Below you'll find 12 bismuth-doped crystals with their maximum gap near the Fermi level and substitution energy. These are calculated values. The method was PBE, run in GPAW 26.7.0.

| crystal | crystal structure | defect | max. gap near the Fermi level (eV) | substitution energy (eV) |
|---|---|---|---|---|
| Pb5Se3S2 | C2/m | Bi-doped, cell of 30 atoms | 0.294 | 0.91 |
| Ge2SnTe3 | Cm | Bi-doped, cell of 24 atoms | 0.371 | 0.74 |
| Si5Ge | P-3m1 | Bi-doped, cell of 36 atoms | 0.479 | 1.71 |
| SiGeSn2O8 | Pmmm | Bi-doped, cell of 48 atoms | 0.692 | 3.17 |
| Li2S | Immm | Bi-doped, +3.6% biaxial strain in the (110) plane, cell of 24 atoms | 1.219 | 4.31 |
| AlGaCdS4 | P2 | Bi-doped, cell of 28 atoms | 1.250 | 2.36 |
| Ga2CdSe4 | I-4 | Bi-doped, cell of 35 atoms | 1.375 | 2.08 |
| GaSe | – | Bi-doped, sheet, cell of 36 atoms | 1.546 | 2.33 |
| SrZrO3 | Imma | Bi-doped, cell of 30 atoms | 1.972 | 8.15 |
| NaYS2 | R-3m | Bi-doped, cell of 28 atoms | 2.532 | 4.52 |
| CsCaCl3 | Cmmm | Bi-doped, −1.5% biaxial strain in the (110) plane, cell of 30 atoms | 2.784 | 6.03 |
| Zr2SiGeO8 | I-4 | Bi-doped, cell of 24 atoms | 2.988 | 8.19 |

Crystals with a higher substitution energy mostly have a larger maximum gap near the Fermi level as well. It is a tendency, not a strict rule. Bi-doped SiGeSn2O8 and Bi-doped Ga2CdSe4 go against this. Bi-doped SiGeSn2O8 has the higher substitution energy, 3.17 eV against 2.08 eV. Yet its maximum gap near the Fermi level is smaller, 0.692 eV against 1.375 eV. The largest maximum gap near the Fermi level belongs to Bi-doped Zr2SiGeO8, with 2.988 eV. The smallest belongs to Bi-doped Pb5Se3S2, with 0.294 eV. The defect energies refer to exchange of atoms with the pure elements. The defects themselves are neutral.